LDA calculations in GPAW supply the lattice parameter a and density of states near the Fermi level for the 16 crystals of space group P-6m2 that contain nitrogen of this table.

| crystal | a (Å) | DOS within 0.2 eV of the Fermi level (states/eV per atom) |
|---|---|---|
| CdSiN2 | 3.3213 | 0.39 |
| MgSiN2 | 3.1876 | 0.59 |
| ZnSiN2 | 3.0955 | 0.26 |
| Ti4ZnSnN2 | 3.0184 | 0.56 |
| HfTiN2 | 3.0080 | 0.26 |
| HfTaN2 | 2.9941 | 0.31 |
| HfNbN2 | 2.9691 | 0.40 |
| HfVN2 | 2.9132 | 0.42 |
| TaNb2N3 | 2.9077 | 0.10 |
| TaRu2N3 | 2.8977 | 0.96 |
| HfWN2 | 2.8974 | 0.18 |
| NbW2CN2 | 2.8758 | 0.28 |
| TaMoN2 | 2.8657 | 0.37 |
| TaMo2N3 | 2.8589 | 0.45 |
| TiMoN2 | 2.8466 | 0.58 |
| TiW2N3 | 2.8320 | 0.35 |

Sorting the table by lattice parameter a leaves the density of states near the Fermi level without a clear pattern. With one element replaced by the next in its group, the density of states near the Fermi level drops each time: HfVN2 0.42 states/eV per atom, HfNbN2 0.40 states/eV per atom, HfTaN2 0.31 states/eV per atom.

At 0.96 states/eV per atom, the density of states near the Fermi level of TaRu2N3 is the highest in the table. That of TaNb2N3, at 0.10 states/eV per atom, is the lowest. Crystals that contain niobium, 3 in number, average 0.26 states/eV per atom in density of states near the Fermi level. The remaining ones average 0.44 states/eV per atom.